This table covers 7 iron-doped crystals. It shows the maximum atomic spin moment and change in volume per atom of each. The values were computed with PBEsol, using VASP.

| crystal | crystal structure | defect | max. spin moment of an atom (μB) | change in volume (%) |
|---|---|---|---|---|
| Li5Al4 | P-3m1 | Fe-doped, cell of 36 atoms | 1.996 | -1.56 |
| Al2Cu | P-3m1 | Fe-doped, cell of 27 atoms | 1.506 | -0.98 |
| PtIrMo6 | Pm-3 | Fe-doped, cell of 32 atoms | 2.188 | -0.58 |
| Ru2P | antifluorite | Fe-doped, cell of 24 atoms | 2.233 | -0.56 |
| PtS | P4_2/mmc | Fe-doped, cell of 32 atoms | 1.967 | -0.54 |
| TiCrN2 | P4/mmm | Fe-doped, cell of 32 atoms | 2.722 | 0.11 |
| Li2CuO2 | Immm | Fe-doped, cell of 25 atoms | 2.440 | 0.18 |

The change in volume per atom mostly grows with the maximum atomic spin moment. A few crystals may break this pattern. An exception: Fe-doped PtIrMo6 has a maximum atomic spin moment of 2.188 μB, above the 1.967 μB of Fe-doped PtS. Its change in volume per atom, -0.58 %, is smaller than the -0.54 % of Fe-doped PtS. A similar maximum atomic spin moment does not mean a similar change in volume per atom. Fe-doped Li5Al4 and Fe-doped PtS show this. Their maximum atomic spin moments are 1.996 μB and 1.967 μB, their changes in volume per atom -1.56 % and -0.54 %. Fe-doped Li2CuO2 has the largest change in volume per atom in the table, at 0.18 %. Fe-doped Li5Al4 has the smallest, at -1.56 %.